# Calculated band gaps for crystals of space group P4_32_12

Below you will find band gaps of 6 crystals of space group P4_32_12. The numbers come from HSE06 calculations run in VASP 6.6.1. We did not relax the structures in this step. That had already been done with PBEsol. Keep in mind that the mean atomic mass is taken from the formula rather than calculated.

| crystal | band gap (eV) | mean atomic mass (u) |
|---|---|---|
| SiO2 | 7.42 | 20.0 |
| Ba3Sn2 | 0.85 | 129.9 |
| Ge | 1.02 | 72.6 |
| Ba3Ge2 | 0.89 | 111.5 |
| Ba3Pb2 | 0.61 | 165.3 |
| Ba3Si2 | 0.83 | 93.6 |

SiO2 comes out on top for band gap with 7.42 eV, while Ba3Pb2 sits at the bottom with 0.61 eV. Sorting by band gap mostly sorts by mean atomic mass in reverse: crystals with a larger band gap generally show a lower mean atomic mass. Ba3Sn2 goes against this: its band gap is larger than that of Ba3Si2 (0.85 eV against 0.83 eV), yet its mean atomic mass is higher (129.9 u against 93.6 u). Moving down the group along Ba3Si2 0.83 eV, Ba3Ge2 0.89 eV, Ba3Sn2 0.85 eV, Ba3Pb2 0.61 eV gives no steady trend in the band gap.